### Table of crystals that contain hafnium with computed formation energy, volume per atom and Poisson's ratio

For 16 crystals that contain hafnium, we calculated formation energy, volume per atom and Poisson's ratio with MACE-MPA-0+D3(BJ) as implemented in MACE 0.3.16, and the results are collected below.

| crystal | formation energy (eV/atom) | volume per atom (Å³) | Poisson's ratio |
|---|---|---|---|
| HfGeO4 (P2_12_12) | -2.75 | 10.73 | 0.317 |
| Hf3SnO8 (P-43m) | -3.27 | 11.09 | 0.406 |
| Hf2GeSnO8 (Pm) | -2.71 | 11.22 | 0.355 |
| HfZnAl2N4 (Pm) | -1.23 | 11.89 | 0.300 |
| CeHfO4 (P4/mmm) | -3.66 | 12.03 | 0.349 |
| Sr2HfSnO6 (P4/m) | -3.07 | 13.56 | 0.246 |
| NaLaHf2O6 (P4/mmm) | -3.49 | 13.63 | 0.305 |
| KLaHfSnO6 (P4/mmm) | -2.96 | 13.68 | 0.272 |
| KScHf2O6 (Amm2) | -3.34 | 13.81 | 0.291 |
| BaSr2Hf3O9 (P4/mmm) | -3.62 | 14.19 | 0.249 |
| Ba2Sr2Zr3HfO12 (P-1) | -3.51 | 14.54 | 0.272 |
| Hf2BrN2Cl (R3m) | -2.01 | 17.47 | 0.299 |
| HfSn2S6 (C2/m) | -0.91 | 22.02 | 0.267 |
| Hf3PtSe5S3 (P3m1) | -1.26 | 22.47 | 0.289 |
| Hf2Se3S (P-3m1) | -1.46 | 23.35 | 0.200 |
| ZrHfBr8 (P2) | -1.72 | 32.00 | 0.239 |

Looking at the Poisson's ratio, Hf3SnO8 sits at the top with 0.406, while Hf2Se3S is at the bottom with 0.200. As a rule, crystals with a higher Poisson's ratio here have a smaller volume per atom, though not every pair follows it. The tendency does not hold for Hf2BrN2Cl and Sr2HfSnO6. The Poisson's ratio is 0.299 for Hf2BrN2Cl and 0.246 for Sr2HfSnO6, while the volume per atom is 17.47 Å³ and 13.56 Å³ respectively, so the volume per atom of Hf2BrN2Cl is larger. Averaged over the 3 crystals that contain sulfur, the Poisson's ratio is 0.252, compared with 0.300 for the rest. The Poisson's ratio hardly separates KScHf2O6 (0.291) from Hf3PtSe5S3 (0.289), while the volume per atom does: 13.81 Å³ for KScHf2O6, 22.47 Å³ for Hf3PtSe5S3.